I ran PBEsol calculations in CP2K 2026.2 for 12 films that contain arsenic, and the table gives the ionisation energy, band gap and electron affinity that came out of them. The crystal structures used here had already been relaxed with PBE.

| crystal | crystal structure | film | ionisation energy (eV) | band gap (eV) | electron affinity (eV) |
|---|---|---|---|---|---|
| AlGa2Sb2As(100) | Imm2 | 8.6 Å | 4.67 | 0.4 | 4.246 |
| PbAs2O6(11-20) | P-31m | 10.0 Å | 7.14 | 2.6 | 4.512 |
| SrIn2As2(11-20) | P6_3/mmc | 8.6 Å | 3.65 | 0.2 | 3.461 |
| In2AsP(110) | I-42d | 8.6 Å | 5.03 | 1.0 | 4.061 |
| Ga3SbAsP(010) | Cm | 6.2 Å | 4.95 | 0.2 | 4.762 |
| Ga2InBiAs2(11-20) | P3m1 | 6.4 Å | 4.64 | 0.3 | 4.373 |
| AlGa4As5(100) | I-4 | 9.1 Å | 4.44 | 0.9 | 3.580 |
| In3SbAsN(11-20) | P3m1 | 4.2 Å | 5.19 | 1.3 | 3.930 |
| Na2PdAs2(100) | Cmcm | 6.0 Å | 2.43 | 0.2 | 2.222 |
| NaMgAs(001) | P4/nmm | 21.6 Å | 3.09 | 0.9 | 2.223 |
| Al3Ga2As3P2(100) | Imm2 | 8.0 Å | 5.44 | 1.2 | 4.284 |
| LuYBiAs(11-20) | R3m | 4.2 Å | 4.36 | 0.6 | 3.736 |

Crystals with a higher ionisation energy mostly have a larger band gap as well. Compare Ga3SbAsP(010) with NaMgAs(001). Although Ga3SbAsP(010) has the higher ionisation energy, 4.95 eV against 3.09 eV, its band gap of 0.2 eV is smaller than that of NaMgAs(001), 0.9 eV.